### Maximum zone-centre phonon frequency without LO shift and mean nearest-neighbour distance in a set of crystals of four elements

For this part of the report we calculated the maximum zone-centre phonon frequency without LO shift and mean nearest-neighbour distance of 13 crystals of four elements using SevenNet-l3i5 in SevenNet 0.13.0, and the results are collected in the table.

| crystal | structure | max. phonon at Γ, no LO shift (cm⁻¹) | mean nearest-neighbour distance (Å) |
|---|---|---|---|
| LaMg2PO2 | I4/mmm | 389.9 | 2.300 |
| CoPdSbAs | Pmm2 | 255.3 | 2.511 |
| Ca2TaAlO6 | P4/mmm | 788.7 | 2.053 |
| Cu6PdRuN2 | P4/mmm | 631.2 | 2.092 |
| LaGeNO2 | I2_12_12_1 | 796.5 | 2.066 |
| BaSc2NbO6 | R32 | 695.8 | 2.042 |
| KLaNb2Se6 | P4/mmm | 247.4 | 2.753 |
| RuWCN | P6_3mc | 897.3 | 2.110 |
| Zr2HfTiN4 | I-4m2 | 532.5 | 2.224 |
| KGaSiO4 | P6_3 | 1046.9 | 1.856 |
| MnCoNiPt | Pmm2 | 273.1 | 2.498 |
| ZrSn2PbO6 | P4/mmm | 743.1 | 2.277 |
| Al4CuSnO8 | C2/m | 648.8 | 1.893 |

- When we compare the mean nearest-neighbour distance with the maximum zone-centre phonon frequency without LO shift, we see that a larger mean nearest-neighbour distance usually comes with a lower maximum zone-centre phonon frequency without LO shift.
- RuWCN and Al4CuSnO8 depart from this pattern. The mean nearest-neighbour distance is larger for RuWCN (2.110 Å) than for Al4CuSnO8 (1.893 Å), yet the maximum zone-centre phonon frequency without LO shift of RuWCN, at 897.3 cm⁻¹, is higher than the 648.8 cm⁻¹ found for Al4CuSnO8.
- We split the table into the 7 crystals that contain oxygen and the others. The mean maximum zone-centre phonon frequency without LO shift is 730.0 cm⁻¹ for the first group and 472.8 cm⁻¹ for the second.
- The highest maximum zone-centre phonon frequency without LO shift we found belongs to KGaSiO4, at 1046.9 cm⁻¹. The lowest belongs to KLaNb2Se6, at 247.4 cm⁻¹.
- If we only looked at the mean nearest-neighbour distance, LaMg2PO2 and ZrSn2PbO6 would seem alike (2.300 Å and 2.277 Å), but the maximum zone-centre phonon frequency without LO shift separates them clearly (389.9 cm⁻¹ against 743.1 cm⁻¹).

Keep in mind that these calculations cannot show whether every one of these crystals can be made. Some are only known on paper.